We report the calculated minimum direct gap, volume per atom and density of 6 crystals that contain aluminium. All values come from LAK runs in VASP.

```
crystal            minimum direct gap (eV)  volume per atom (Å³)  density (g/cm³)
LiAlO2 (I4_1/amd)                     7.70                   7.8              3.5
LiAlO2 (R-3m)                         7.96                   8.1              3.4
ScAl2N3 (P3m1)                        3.60                  11.9              3.3
Al3GaSb3As (Cm)                       0.85                  28.8              4.3
AlInSbAs (R3m)                        0.55                  30.3              4.6
AlIn4Sb5 (R3m)                        0.17                  36.1              5.0
```

A larger volume per atom mostly goes with a smaller minimum direct gap. The trend does not hold for LiAlO2 (R-3m) and LiAlO2 (I4_1/amd). Although the volume per atom of LiAlO2 (R-3m) is larger (8.1 Å³ versus 7.8 Å³), its minimum direct gap, 7.96 eV, is larger than that of LiAlO2 (I4_1/amd), 7.70 eV. A mean volume per atom of 31.7 Å³ is found for the 3 crystals that contain antimony, against 9.3 Å³ for all others.